### Table of Poisson's ratio, Young's modulus and longitudinal speed of sound for crystals that contain lead

The values below are calculated, not measured. They give the Poisson's ratio, Young's modulus and longitudinal speed of sound of 15 crystals that contain lead, from MACE-MPA-0 runs in MACE 0.3.16. The mean atomic mass is not a calculated result. It follows from the formula. The calculations say nothing about whether each crystal can be made. Some of them exist only on paper.

| crystal | structure | Poisson's ratio | Young's modulus (GPa) | longitudinal speed of sound (km/s) | mean atomic mass (u) |
|---|---|---|---|---|---|
| Pb5Te4Se | R-3m | 0.28 | 53.11 | 2.92 | 162.54 |
| MgPb3 | Cu3Au type | 0.39 | 27.56 | 2.42 | 161.48 |
| Pb6Se5S | C2/m | 0.29 | 56.56 | 3.08 | 139.18 |
| CdSnPb2Se4 | R3m | 0.34 | 45.04 | 3.12 | 120.18 |
| GeSnPb2Se4 | P4/mmm | 0.30 | 58.46 | 3.37 | 115.20 |
| Sn4Pb2Se5S | Cm | 0.31 | 50.90 | 3.29 | 109.68 |
| Ge3Pb | Cm | 0.35 | 43.86 | 3.31 | 106.27 |
| Zn3PbSe4 | Pm-3m | 0.29 | 80.55 | 3.94 | 89.90 |
| FeRuPb2O6 | Fm-3m | 0.35 | 149.82 | 5.24 | 66.73 |
| Ba4Sn5PbO15 | P4/mmm | 0.25 | 203.99 | 5.79 | 63.60 |
| PbSb2O6 | P-31m | 0.29 | 111.50 | 4.70 | 60.75 |
| ScPbO3 | cubic perovskite | 0.34 | 117.91 | 5.09 | 60.03 |
| Mg2PbS3 | P-3m1 | 0.26 | 91.50 | 4.91 | 58.66 |
| Mg3PbS4 | Pm-3m | 0.26 | 83.73 | 5.00 | 51.04 |
| CaTi2PbO6 | Pmm2 | 0.27 | 106.76 | 5.03 | 43.90 |

- The longitudinal speed of sound is highest for Ba4Sn5PbO15 (5.79 km/s) and lowest for MgPb3 (2.42 km/s).
- The table shows a trend. When the longitudinal speed of sound is higher, the Young's modulus is mostly higher too.
- Compare Ge3Pb and Pb5Te4Se: longitudinal speed of sound 3.31 km/s and 2.92 km/s, Young's modulus 43.86 GPa and 53.11 GPa. Here the crystal with the higher longitudinal speed of sound has the lower Young's modulus, against the trend.
- Group the crystals that contain oxygen. There are 5 of them, with a mean longitudinal speed of sound of 5.17 km/s. The others average 3.54 km/s.